## Minimum direct gap and effective electron mass for a set of crystals of space group P4/mmm

Each row of the table below is one of 11 crystals of space group P4/mmm. The columns give the minimum direct gap and effective electron mass, which we calculated with PBEsol in FLEUR. As a first step, done beforehand, the crystal structures had been relaxed with PBE.

| crystal | minimum direct gap (eV) | electron mass (mₑ) |
|---|---|---|
| Ba2TiPbO6 | 0.972 | 0.280 |
| CsPbBr2Cl | 1.711 | 0.222 |
| Cs3Tl2Cl5 | 3.582 | 0.455 |
| ScInN2 | 0.615 | 0.087 |
| Cs3Rb2Cl5 | 4.732 | 0.363 |
| YAlN2 | 0.318 | 0.070 |
| RbSrIBr2 | 3.764 | 0.372 |
| BaSrF4 | 6.482 | 0.530 |
| Ba3Ti2SnO9 | 1.938 | 0.649 |
| LiAgBrCl | 2.998 | 0.268 |
| LiSn2BiO6 | 2.495 | 0.345 |

As a rule, a larger minimum direct gap went along with a larger effective electron mass in this table. The rule was a tendency, and it had exceptions. The trend did not hold for every pair. Cs3Rb2Cl5 had the larger minimum direct gap (4.732 eV against 1.938 eV), yet its effective electron mass (0.363 mₑ) was smaller than that of Ba3Ti2SnO9 (0.649 mₑ). The effective electron mass was largest for Ba3Ti2SnO9 at 0.649 mₑ and smallest for YAlN2 at 0.070 mₑ.